Calculated change in volume per atom and distance to the site's neighbours for gold-doped crystals

I ran 14 gold-doped crystals through the chgnet package at the CHGNet 0.3.0 level. The table gives their change in volume per atom and distance to the site's neighbours.

\begin{tabular}{lrrrr}
\hline
crystal & crystal structure & defect & change in volume (\%) & mean distance to neighbours (Å) \\
\hline
Zn2HgSeS2 & P3m1 & Au-doped, cell of 36 atoms & -0.865 & 2.5517 \\
Mg3Cd5Te8 & Amm2 & Au-doped, cell of 32 atoms & -0.814 & 2.7767 \\
AlPt & P2\_13 & Au-doped, cell of 64 atoms & 0.294 & 2.6876 \\
TiPtSi & half-Heusler & Au-doped, cell of 24 atoms & 0.403 & 2.6221 \\
ZnS & P6\_3mc & Au-doped, cell of 48 atoms & 0.543 & 2.4718 \\
FePt3 & P4/mmm & Au-doped, cell of 32 atoms & 0.682 & 2.7945 \\
GeSnTeSe & R3m & Au-doped, cell of 28 atoms & 1.007 & 2.5532 \\
Ir2P & antifluorite & Au-doped, cell of 24 atoms & 1.085 & 2.5379 \\
Cr3Rh & Pm-3n & Au-doped, cell of 32 atoms & 1.089 & 2.6555 \\
SrCuO2 & P4/mmm & Au-doped, cell of 32 atoms & 1.846 & 2.0606 \\
BaCu3O4 & Cmmm & Au-doped, cell of 32 atoms & 2.007 & 2.0402 \\
Al2CoO4 & spinel & Au-doped, cell of 28 atoms & 2.975 & 2.1375 \\
Si3N4 & P6\_3/m & Au-doped, cell of 42 atoms & 3.054 & 2.0592 \\
ZnO & rock salt & Au-doped, cell of 32 atoms & 3.084 & 2.3558 \\
\hline
\end{tabular}

Crystals with a larger distance to the site's neighbours mostly have a smaller change in volume per atom. It's a tendency, not a rule. Au-doped Zn2HgSeS2 and Au-doped FePt3 are a counterexample. With 2.7945 Å against 2.5517 Å, Au-doped FePt3 has the larger distance to the site's neighbours. But its change in volume per atom is larger: 0.682 %, against −0.865 % for Au-doped Zn2HgSeS2. Au-doped Zn2HgSeS2 and Au-doped Ir2P are close in distance to the site's neighbours (2.5517 Å, 2.5379 Å) but not in change in volume per atom (−0.865 %, 1.085 %). The largest distance to the site's neighbours in the table belongs to Au-doped FePt3 (2.7945 Å). The smallest belongs to Au-doped BaCu3O4 (2.0402 Å).